### Formation energy, lattice parameter a and maximum zone-centre phonon frequency without LO shift for a set of crystals of space group Im-3m that contain ruthenium

Given: the formation energy, lattice parameter a and maximum zone-centre phonon frequency without LO shift of 6 crystals of space group Im-3m that contain ruthenium, as calculated with PET-OMat-S in UPET.

| crystal | formation energy (eV/atom) | a (Å) | max. phonon at Γ, no LO shift (cm⁻¹) |
|---|---|---|---|
| NiRu7 | 0.57 | 6.05 | 211.54 |
| Al4RhRu3 | −0.76 | 6.00 | 343.93 |
| Ti4Al3Ru | −0.38 | 6.32 | 364.92 |
| Ta4Al3Ru | 0.03 | 6.43 | 300.50 |
| CoRu7 | 0.58 | 6.07 | 209.40 |
| PtRu7 | 0.59 | 6.14 | 201.51 |

Crystals with a higher maximum zone-centre phonon frequency without LO shift mostly have a lower formation energy. The tendency does not hold for Ti4Al3Ru against Al4RhRu3. With a maximum zone-centre phonon frequency without LO shift of 364.92 cm⁻¹ against 343.93 cm⁻¹, Ti4Al3Ru still has a formation energy of −0.38 eV/atom, which is higher than the −0.76 eV/atom of Al4RhRu3.

Averaged over the 3 crystals that contain aluminium, the maximum zone-centre phonon frequency without LO shift is 336.45 cm⁻¹, against 207.48 cm⁻¹ for the others. At 364.92 cm⁻¹, the maximum zone-centre phonon frequency without LO shift of Ti4Al3Ru is the highest. At 201.51 cm⁻¹, that of PtRu7 is the lowest.